**Calculated band gaps for crystals that contain sulfur**

Table of band gaps for 11 crystals that contain sulfur. The calculations were done in Quantum ESPRESSO 7.5 with rev-vdW-DF2. The column for mean atomic mass is just taken from the formula, no calculation involved.

```
crystal           mean atomic mass (u)  band gap (eV)
TiNbS4 (P-6m2)                    44.8           0.00
TaReS4 (P-6m2)                    82.6           0.00
ZnSnS2 (R-3m)                     62.1           0.71
Sb4Te3S3 (Cm)                     96.6           0.54
GeSnSeS (Pc)                      75.6           0.85
Au2SnPbS5 (P3m1)                  97.8           0.00
W2SeS3 (Cm)                       90.5           0.95
ZrMo3S8 (P-6m2)                   53.0           0.00
Ga2SeS (Imm2)                     62.6           1.01
SeSI4 (Cmmm)                     103.1           0.68
Ti2ReWS8 (Pmm2)                   60.2           0.00
```

Band gap and mean atomic mass look unrelated in this set, at least as far as we can tell from the table. If we group the 4 crystals that contain selenium on their own, their band gap averages 0.87 eV. The others average 0.18 eV.